# Values of surface energy and band gap in films with (110) faces

Calculations with r2SCAN, run in GPAW, provide the surface energy and band gap of the 13 films with (110) faces below.

| crystal | crystal structure | film | surface energy (J/m²) | band gap (eV) |
|---|---|---|---|---|
| GaAs(110) | zinc blende | 22.0 Å | 0.720 | 1.18 |
| HgS(110) | zinc blende | 4.2 Å | 0.202 | 1.48 |
| RbNaF2(110) | P4/mmm | 7.9 Å | 0.055 | 5.20 |
| LiRh2As(110) | Heusler | 4.1 Å | 1.087 | 0.00 |
| SiO2(110) | I-42d | 5.3 Å | 1.366 | 4.97 |
| CdGeAs2(110) | I-42d | 6.3 Å | 0.600 | 0.68 |
| AuSn(110) | P4/mmm | 14.6 Å | 0.427 | 0.00 |
| In2Au(110) | antifluorite | 11.6 Å | 0.688 | 0.00 |
| Al2Pt(110) | antifluorite | 6.3 Å | 1.517 | 0.00 |
| HfRu(110) | CsCl type | 9.1 Å | 2.518 | 0.00 |
| ZrHfC2(110) | P4/mmm | 4.7 Å | 1.851 | 0.00 |
| Ta(110) | bcc | 7.0 Å | 2.549 | 0.00 |
| Li3ICl2(110) | I4/mmm | 8.2 Å | 0.054 | 5.62 |

Crystals with a higher surface energy tend to have a smaller band gap, though not in every case. Compared with AuSn(110), SiO2(110) has a higher surface energy (1.366 J/m² against 0.427 J/m²) and still a band gap that is larger (4.97 eV against 0.00 eV). No crystal here exceeds Ta(110) in surface energy (2.549 J/m²), and none falls below Li3ICl2(110) (0.054 J/m²).